We report the electron affinity, ionisation energy and minimum direct gap of 6 sheets that contain oxygen, calculated at the r2SCAN+rVV10 level with VASP 6.6.1. All structures had been relaxed with rev-vdW-DF2 before these calculations.

| crystal | form | electron affinity (eV) | ionisation energy (eV) | minimum direct gap (eV) |
|---|---|---|---|---|
| SnSO4 | single layer | 3.681 | 8.485 | 4.82 |
| SnO | 2 layers | 3.457 | 4.780 | 2.51 |
| Sn2PbO3 | 2 layers | 3.022 | 4.675 | 2.45 |
| PbC2O4 | 2 layers | 2.732 | 5.957 | 3.23 |
| HfSnO3 | 2 layers | 2.461 | 5.294 | 3.71 |
| GePbO2 | single layer | 2.173 | 4.876 | 3.21 |

As a general tendency, the ionisation energy is higher in crystals whose minimum direct gap is larger. Compare HfSnO3 and PbC2O4: the minimum direct gap is larger for HfSnO3 (3.71 eV against 3.23 eV), while the ionisation energy of HfSnO3 is lower (5.294 eV against 5.957 eV). At the two ends of the ionisation energy range sit SnSO4, with 8.485 eV, and Sn2PbO3, with 4.675 eV.